Mean nearest-neighbour distance and density of crystals of space group Pnma

The table lists the mean nearest-neighbour distance and density of 9 crystals of space group Pnma, as calculated with PBE in VASP 6.6.1.

```
crystal   mean nearest-neighbour distance (Å)  density (g/cm³)
Na2Te                                    3.12            3.216
BaAl2Si2                                 2.68            3.500
ZrP2                                     2.60            5.047
NbTlS3                                   2.52            5.406
LaAsTe                                   3.02            6.558
LuScO3                                   2.12            7.249
SrHfO3                                   2.18            7.520
CoAs                                     2.31            8.245
GaPd2                                    2.58           10.395
```

Among the crystals listed, Na2Te has the largest mean nearest-neighbour distance, at 3.12 Å, and LuScO3 the smallest, at 2.12 Å. The mean nearest-neighbour distance is mostly smaller where the density is higher. An exception is formed by GaPd2 and LuScO3: the density of GaPd2 (10.395 g/cm³) is higher than that of LuScO3 (7.249 g/cm³), yet its mean nearest-neighbour distance (2.58 Å) is larger than that of LuScO3 (2.12 Å).